## Calculated density of states near the Fermi level and work function for sheets that contain molybdenum

This page collects 7 sheets that contain molybdenum together with their density of states near the Fermi level and work function, which we calculated with r2SCAN using GPAW 26.7.0. The crystal structures used here had been relaxed beforehand with PBE.

```
crystal	DOS within 0.2 eV of the Fermi level (states/eV per atom)	work function (eV)
WMoTe4	0.136	4.62
WMo3Te8	0.154	4.65
MoSnSe4	0.312	5.54
NbMoS4	0.430	6.19
MoS2	0.450	5.28
HfMoSe4	0.486	5.86
TaMoSe4	0.522	5.58
```

On the whole, the density of states near the Fermi level follows the work function: where the work function is larger, the density of states near the Fermi level tends to be higher too. NbMoS4 and TaMoSe4 break the pattern: NbMoS4 has the larger work function of the two (6.19 eV versus 5.58 eV), and still its density of states near the Fermi level (0.430 states/eV per atom) is lower than that of TaMoSe4 (0.522 states/eV per atom).